### C-axis Drude plasma energy, density of states near the Fermi level and c-axis product of resistivity and mean free path of crystals of two elements

Calculations with PBE, performed in VASP 6.6.1, provide the c-axis Drude plasma energy, density of states near the Fermi level and c-axis product of resistivity and mean free path of the 10 crystals of two elements tabulated below.

| crystal | c-axis Drude plasma energy (eV) | DOS within 0.2 eV of the Fermi level (states/eV per atom) | c-axis product of resistivity and mean free path (×10⁻¹⁶ Ω m²) |
|---|---|---|---|
| CaSi2 (CdI2 type) | 2.493 | 0.18 | 53.838 |
| TaC (rock salt) | 8.148 | 0.32 | 7.102 |
| Al3Ag (P-6m2) | 8.934 | 0.32 | 8.194 |
| ZrN (rock salt) | 8.646 | 0.34 | 6.818 |
| HgBi2 (P6/mmm) | 8.101 | 0.50 | 8.934 |
| Co2Cu (CdI2 type) | 5.831 | 0.72 | 9.825 |
| NbRh (P4/mmm) | 7.589 | 0.84 | 5.654 |
| CoPt (P4/mmm) | 6.355 | 1.14 | 7.181 |
| Co3Rh (R-3m) | 5.931 | 1.24 | 6.556 |
| PdIr (P4/mmm) | 7.263 | 1.30 | 4.916 |

The data suggest an inverse link between c-axis product of resistivity and mean free path and density of states near the Fermi level, in the sense that a lower density of states near the Fermi level is mostly found together with a larger c-axis product of resistivity and mean free path. A counterexample is provided by Co2Cu and TaC. The former has the larger c-axis product of resistivity and mean free path, 9.825 ×10⁻¹⁶ Ω m² as opposed to 7.102 ×10⁻¹⁶ Ω m², but the higher density of states near the Fermi level, 0.72 states/eV per atom as opposed to 0.32 states/eV per atom.